**Calculated bulk modulus, minimum direct gap and maximum zone-centre phonon frequency without LO shift of crystals with the zinc-blende structure**

For each of 12 crystals with the zinc-blende structure, the table records the bulk modulus, minimum direct gap and maximum zone-centre phonon frequency without LO shift as calculated with PBE+D3(BJ) in VASP.

| crystal | bulk modulus (GPa) | minimum direct gap (eV) | max. phonon at Γ, no LO shift (cm⁻¹) |
|---|---|---|---|
| BP | 170.31 | 3.433 | 821 |
| ZnO | 135.55 | 0.647 | 377 |
| GaP | 83.15 | 1.852 | 357 |
| ZnS | 76.22 | 2.174 | 277 |
| GaAs | 67.45 | 0.415 | 264 |
| ZnSe | 62.86 | 1.303 | 209 |
| MgS | 60.52 | 3.562 | 343 |
| CdS | 59.50 | 1.115 | 233 |
| AlSb | 54.54 | 1.538 | 317 |
| CdSe | 50.37 | 0.567 | 167 |
| ZnTe | 49.24 | 1.283 | 182 |
| CdTe | 40.23 | 0.713 | 142 |

The bulk modulus ranges from 40.23 GPa for CdTe to 170.31 GPa for BP. A higher bulk modulus generally goes with a higher maximum zone-centre phonon frequency without LO shift in this table, with some exceptions. The tendency does not hold for ZnSe and AlSb. With a bulk modulus of 62.86 GPa, ZnSe exceeds AlSb (54.54 GPa), while its maximum zone-centre phonon frequency without LO shift of 209 cm⁻¹ is lower than the 317 cm⁻¹ of AlSb. ZnS and MgS also depart from the tendency: ZnS has the higher bulk modulus (76.22 GPa against 60.52 GPa), yet its maximum zone-centre phonon frequency without LO shift of 277 cm⁻¹ is lower than the 343 cm⁻¹ of MgS.